# Crystals that contain germanium: Young's modulus, Debye temperature and density

Here you will find 10 crystals that contain germanium, each with its Young's modulus, Debye temperature and density as calculated in the unnamed code at the LDA level.

```
crystal,structure,Young's modulus (GPa),elastic Debye temperature (K),density (g/cm³)
Li8GeO6,P6_3cm,142.3,724,2.82
Si3Ge,P2/m,149.3,526,3.22
Mg2SiGeAs4,I-4,71.7,305,4.00
YNbSiGeO8,I-4m2,243.1,635,5.10
LaNbSiGeO8,I-4m2,197.0,543,5.37
GeSn3,P2/m,64.4,221,5.77
Mn3Ge2Sn,P6/mmm,232.0,459,7.99
WSiGe,Cmme,420.5,541,11.35
WSiGe,Cmmm,423.3,543,11.35
WGe2,I4/mmm,362.1,468,12.47
```

The Young's modulus ranges from 64.4 GPa for GeSn3 up to 423.3 GPa for WSiGe (Cmmm). A higher density tends to come with a higher Young's modulus in this table. It does not hold for GeSn3 and Si3Ge. Here the crystal with the higher density, GeSn3 (5.77 g/cm³ against 3.22 g/cm³), is also the one whose Young's modulus is lower (64.4 GPa against 149.3 GPa). Averaged over the 3 crystals that contain tungsten, the Young's modulus is 402.0 GPa. For the rest it is 157.1 GPa.